**Table of band gaps for crystals that contain oxygen**

The table below lists the band gaps of 12 crystals that contain oxygen, which I calculated with HSE03 in the unnamed code. I did not relax the structures in this step. They had been relaxed with PBE beforehand. Mean atomic masses are taken from the formulas, not from the calculations. Whether all of these crystals can actually be made is not something these calculations show. Some of them exist only on paper.

```
crystal        structure  mean atomic mass (u)  band gap (eV)
LaAgO2          I4_1/amd                 69.69           1.32
BaTi2PbO6           P4mm                 53.63           2.92
TiSiO4             F-43m                 23.32           5.47
BiSbSe2O2           Cmmm                 86.78           0.00
Sr2ZrPbO6           P4mm                 56.97           1.62
Sr2ZrTiO6           P4mm                 41.03           3.21
NaSr2LaTi4O12      P-42m                 36.03           3.05
CaCrO4          I4_1/amd                 26.01           3.34
BaLiBiTeO6         F-43m                 57.68           2.56
InAgO              P-42m                 79.56           0.00
InCu7O4             C2/m                 51.97           1.18
AlPO4             P3_121                 20.33           7.16
```

I see a tendency for the mean atomic mass to run against the band gap: where the band gap is larger, the mean atomic mass is mostly lower. An example against the trend: BaLiBiTeO6 has a larger band gap than InCu7O4, 2.56 eV compared with 1.18 eV, and still a higher mean atomic mass, 57.68 u compared with 51.97 u.